Calculated surface energy and work function for films with (110) faces

For 8 films with (110) faces we calculated surface energy and work function with PBEsol, using GPAW, and collected the results in the table.

| crystal | crystal structure | film | surface energy (J/m²) | work function (eV) |
|---|---|---|---|---|
| LiMgSb(110) | half-Heusler | 20.1 Å | 0.39 | 2.753 |
| LiAg(110) | CsCl type | 4.4 Å | 0.71 | 3.458 |
| TiC(110) | zinc blende | 5.0 Å | 2.09 | 3.518 |
| YAlSi(110) | Cmcm | 7.4 Å | 1.60 | 3.949 |
| TiMnGa2(110) | Pmmm | 6.6 Å | 1.46 | 4.480 |
| W(110) | bcc | 4.5 Å | 3.42 | 4.639 |
| TaAlRu2(110) | Heusler | 8.7 Å | 2.93 | 4.663 |
| FeCo(110) | CsCl type | 11.9 Å | 2.65 | 5.005 |

Crystals with a higher surface energy mostly have a larger work function as well. TiC(110) and TiMnGa2(110) go against this. The surface energy is 2.09 J/m² for TiC(110) and 1.46 J/m² for TiMnGa2(110), while the work function is 3.518 eV for TiC(110) and 4.480 eV for TiMnGa2(110), so TiC(110) has the smaller work function despite its higher surface energy. W(110) and FeCo(110) also go against the tendency. The surface energy of W(110) is higher, at 3.42 J/m² compared with 2.65 J/m² for FeCo(110), but its work function is smaller, with 4.639 eV against 5.005 eV. For the surface energy, the two ends of the table are LiMgSb(110) at 0.39 J/m² and W(110) at 3.42 J/m².